### Minimum direct gaps of crystals of two elements

The minimum direct gaps were calculated for 8 crystals of two elements. The method is HSE03. The program is VASP 6.6.1. All structures had been relaxed with LDA first. That is a different method from the one used here. The column for mean atomic mass follows directly from each formula.

```
crystal  structure  mean atomic mass (u)  minimum direct gap (eV)
PbSe     rock salt                   143                     0.43
HfO2      I4_1/amd                    70                     6.14
Cu2O         Pn-3m                    48                     1.96
ZrO2      I4_1/amd                    41                     5.61
GeO2      I4_1/amd                    35                     5.01
TiO2          C2/m                    27                     4.34
TiO2      I4_1/amd                    27                     3.72
Li2O         Pn-3m                    10                     4.68
```

The minimum direct gap is largest for HfO2 (6.14 eV) and smallest for PbSe (0.43 eV). In this table, the mean atomic mass does not follow the minimum direct gap in any clear way.